## Overview of the density of states near the Fermi level, mean nearest-neighbour distance and density of crystals that contain niobium

For 16 crystals that contain niobium, I calculated the density of states near the Fermi level, mean nearest-neighbour distance and density with LDA as implemented in SIESTA 5.4.2. The results are collected in the following table. The calculations used LDA, which usually gives slightly smaller volumes than measurement and hence slightly higher densities.

| crystal | structure | DOS within 0.2 eV of the Fermi level (states/eV per atom) | mean nearest-neighbour distance (Å) | density (g/cm³) |
|---|---|---|---|---|
| Sr2ZrNbO6 | P4/mmm | 0.200 | 2.1778 | 5.701 |
| TaNbN2 | P3m1 | 0.245 | 1.9661 | 9.933 |
| TiNbAlC | P-3m1 | 0.299 | 2.3018 | 5.417 |
| NbAlRu2 | P4/mmm | 0.306 | 2.6280 | 9.450 |
| Ca2NbSnO6 | P4/mmm | 0.324 | 2.1526 | 5.069 |
| NbVC2 | R-3m | 0.421 | 2.1183 | 7.100 |
| NbVN2 | P-3m1 | 0.435 | 2.0937 | 7.570 |
| Ti3NbSi4 | Pm | 0.458 | 2.4594 | 5.044 |
| NbMoS4 | P2/m | 0.489 | 2.4186 | 4.990 |
| NbWTe4 | Cm | 0.526 | 2.7305 | 8.772 |
| NbSO | Cmmm | 0.526 | 2.1625 | 5.222 |
| NbPt2Te2Se4 | C2/m | 0.747 | 2.5858 | 8.517 |
| NbAsI | P3m1 | 0.826 | 2.6651 | 7.105 |
| NbSeS | R3m | 0.907 | 2.4973 | 5.755 |
| TiNb3Ru4 | Cmmm | 0.963 | 2.6378 | 10.199 |
| NbRu | CsCl type | 1.511 | 2.7082 | 10.533 |

NbRu has the highest density of states near the Fermi level in the table, at 1.511 states/eV per atom, while the lowest density of states near the Fermi level, 0.200 states/eV per atom, belongs to Sr2ZrNbO6. Crystals with a larger mean nearest-neighbour distance tend to have a higher density of states near the Fermi level as well, although the trend is not without exceptions. For NbAlRu2 and NbSO, the trend is reversed: NbAlRu2 has the larger mean nearest-neighbour distance of the two (2.6280 Å and 2.1625 Å), but the density of states near the Fermi level of NbAlRu2 (0.306 states/eV per atom) is lower than that of NbSO (0.526 states/eV per atom). Although their mean nearest-neighbour distances are almost equal, at 2.6280 Å for NbAlRu2 and 2.6378 Å for TiNb3Ru4, the density of states near the Fermi level differs clearly: 0.306 states/eV per atom against 0.963 states/eV per atom.